**Survey of density of states near the Fermi level, net spin moment per atom and work function across films with (0001) faces**

This section reports calculated density of states near the Fermi level, net spin moment per atom and work function for 9 films with (0001) faces. All values come from PBE calculations carried out in GPAW 26.7.0.

```
crystal,crystal structure,film,DOS within 0.2 eV of the Fermi level (states/eV per atom),net moment per atom (μB),work function (eV)
Fe3Re(0001),P6_3/mmc,8.1 Å,1.16,0.5,5.2
CoCu2(0001),P-3m1,6.3 Å,1.09,0.5,4.9
Ni(0001),hcp,18.4 Å,2.05,0.6,5.1
Co3Ir2(0001),–,"10 Å, Ir at the surface",1.09,1.1,5.4
Co(0001),hcp,18.1 Å,0.87,1.7,5.0
Mn3Ge(0001),P6_3/mmc,4.2 Å,1.26,1.7,4.6
FeCo2(0001),CdI2 type,12.3 Å,1.27,2.0,5.0
Fe2Ni(0001),P-3m1,12.3 Å,1.18,2.0,4.0
Fe4CoNi2(0001),R-3m,5.7 Å,1.04,2.1,3.7
```

At 2.05 states/eV per atom, the density of states near the Fermi level of Ni(0001) exceeds that of every other entry, and at 0.87 states/eV per atom, the density of states near the Fermi level of Co(0001) is below all the rest. In this table the density of states near the Fermi level and the work function vary without any obvious connection to one another.